Below are work function and density of states near the Fermi level of 14 films with (100) faces. All values come from PW91 calculations in VASP 6.6.1. All structures had been relaxed with PBEsol before these calculations.

\begin{tabular}{lrrrr}
\hline
crystal & crystal structure & film & work function (eV) & DOS within 0.2 eV of the Fermi level (states/eV per atom) \\
\hline
PdSe2(100) & Pa-3 & 6.3 Å & 5.0 & 0.253 \\
CoWSi(100) & Pnma & 12.0 Å & 4.9 & 0.848 \\
NbIrSi(100) & Pnma & 9.6 Å & 4.8 & 0.499 \\
AlCuRu2(100) & Pmn2\_1 & 6.5 Å & 4.8 & 0.846 \\
HfWTe8(100) & P422 & 13.0 Å & 4.8 & 0.584 \\
PdPtGe2(100) & Pmn2\_1 & 9.1 Å & 4.8 & 0.477 \\
HfNi2Si2(100) & I4/mmm & 5.6 Å & 4.6 & 0.747 \\
NiPtSiGe(100) & Pmn2\_1 & 5.3 Å & 4.6 & 0.455 \\
TiPdSi2(100) & Pmn2\_1 & 3.9 Å & 4.6 & 0.688 \\
NiGe(100) & Pnma & 5.3 Å & 4.5 & 0.624 \\
GeSn(100) & C2/m & 16.1 Å & 4.3 & 0.456 \\
CaCoAgAs2(100) & I-4m2 & 6.2 Å & 4.1 & 0.601 \\
CaCoNiP2(100) & I-4m2 & 7.7 Å & 3.9 & 0.586 \\
Li4NiPdAs4(100) & C2/m & 12.6 Å & 3.4 & 0.206 \\
\hline
\end{tabular}

- The work function ranges from 3.4 eV for Li4NiPdAs4(100) to 5.0 eV for PdSe2(100).
- There is no evident relation between the density of states near the Fermi level and the work function among the crystals listed.
- Of the crystals listed, 5 contain nickel. Their mean work function is 4.2 eV, compared with 4.7 eV for the others.